Below, the formation energy, lattice parameter a and density of 14 crystals of space group Immm that contain tellurium are shown. These values were obtained from MACE-MPA-0 calculations in MACE 0.3.16. Unlike the other columns, the mean atomic mass is taken from the formula. No calculation is needed for it.

| crystal | formation energy (eV/atom) | a (Å) | mean atomic mass (u) | density (g/cm³) |
|---|---|---|---|---|
| HgPb2Te3 | -0.2721 | 4.531 | 166 | 8.3 |
| Pb3TeSe2 | -0.5141 | 4.480 | 151 | 7.8 |
| SnPb2TeSe2 | -0.4728 | 4.436 | 136 | 7.3 |
| HgPb2TeSe2 | -0.3436 | 4.411 | 150 | 8.3 |
| In3SbTe2 | -0.2304 | 4.395 | 120 | 6.7 |
| Sb2Te3 | -0.0342 | 4.363 | 125 | 6.4 |
| BiSbTe3 | -0.0818 | 4.361 | 143 | 7.1 |
| Ge2PbTe3 | -0.1781 | 4.358 | 123 | 6.8 |
| MgPb2TeSe2 | -0.6624 | 4.285 | 121 | 6.9 |
| ZnPb2TeSe2 | -0.3913 | 4.239 | 128 | 7.6 |
| Ge2SnTeSe2 | -0.2180 | 4.151 | 92 | 5.9 |
| Sc2TeS2 | -1.6778 | 3.912 | 56 | 3.7 |
| Rb2NiTe2 | -0.6656 | 3.872 | 97 | 4.6 |
| Hf2TeN2 | -1.5073 | 3.723 | 103 | 9.0 |

Of all entries, the density of Hf2TeN2 is highest (9.0 g/cm³). That of Sc2TeS2 is lowest (3.7 g/cm³). A tendency is seen between mean atomic mass and density. Where the mean atomic mass is higher, the density is mostly higher too. BiSbTe3 is an exception. Its mean atomic mass is higher than that of Hf2TeN2 (143 u against 103 u). Yet its density, 7.1 g/cm³, is lower than that of Hf2TeN2, 9.0 g/cm³. BiSbTe3 is less dense than Hf2TeN2, although its atoms are heavier. This is explained by the room they take up. The volume per atom is 33.434 Å³ for BiSbTe3, against 18.901 Å³ for Hf2TeN2. Since density is mean atomic mass divided by volume per atom, the larger volume accounts for the difference. The crystals that contain lead number 7. A mean density of 7.6 g/cm³ is found for them, against 6.2 g/cm³ for the rest.